Calculated distance to the site's neighbours, change in volume per atom and substitution energy of tungsten-doped crystals

We report the distance to the site's neighbours, change in volume per atom and substitution energy of 12 tungsten-doped crystals. The values were obtained from PBEsol calculations in the unnamed code.

```
crystal   crystal structure                     defect  mean distance to neighbours (Å)  change in volume (%)  substitution energy (eV)
Cr23C6                Fm-3m  W-doped, cell of 29 atoms                             2.56                   1.5                      1.01
TiAl4Mo                C2/m  W-doped, cell of 24 atoms                             2.80                   0.0                      0.60
TaNb2C3                P2/m  W-doped, cell of 24 atoms                             2.20                  −0.6                      1.63
AlRu              CsCl type  W-doped, cell of 32 atoms                             2.59                   0.7                      0.27
Ti6Ga2C              P4/mmm  W-doped, cell of 36 atoms                             2.81                  −0.4                      0.50
Al5Mo                P6_322  W-doped, cell of 36 atoms                             2.78                   0.0                      0.49
Co                      fcc  W-doped, cell of 27 atoms                             2.49                   1.3                      0.46
NbB2                 P6/mmm  W-doped, cell of 54 atoms                             2.42                  −0.3                      1.90
Zr2Ta5C7               C2/m  W-doped, cell of 28 atoms                             2.23                  −0.5                      1.67
TaAs                 I4_1md  W-doped, cell of 36 atoms                             2.58                  −0.5                      1.29
ScV2AgO7                 C2  W-doped, cell of 33 atoms                             1.81                   0.5                      1.81
Ti2NbN3              I4/mmm  W-doped, cell of 30 atoms                             2.12                  −0.5                      2.09
```

Crystals with a larger distance to the site's neighbours tend to have a lower substitution energy. The tendency does not hold for W-doped TiAl4Mo and W-doped Co. Although W-doped TiAl4Mo has a larger distance to the site's neighbours, 2.80 Å compared with 2.49 Å, its substitution energy of 0.60 eV is higher than the 0.46 eV of W-doped Co. For the 3 crystals that contain aluminium, the mean distance to the site's neighbours is 2.72 Å. The remaining crystals average 2.36 Å. The largest distance to the site's neighbours in the table belongs to W-doped Ti6Ga2C, at 2.81 Å, and the smallest distance to the site's neighbours to W-doped ScV2AgO7, at 1.81 Å.